This table holds mean nearest-neighbour distance and band gap for 6 crystals with the zinc-blende structure that contain bromine. The values come from PBEsol calculations in Quantum ESPRESSO 7.5.

| crystal | mean nearest-neighbour distance (Å) | band gap (eV) |
|---|---|---|
| LiBr | 2.514 | 4.857 |
| AuBr | 2.641 | 0.000 |
| AgBr | 2.659 | 0.888 |
| NaBr | 2.834 | 4.140 |
| KBr | 3.154 | 4.351 |
| RbBr | 3.310 | 4.158 |

Mean nearest-neighbour distance and band gap show no clear relation in this table.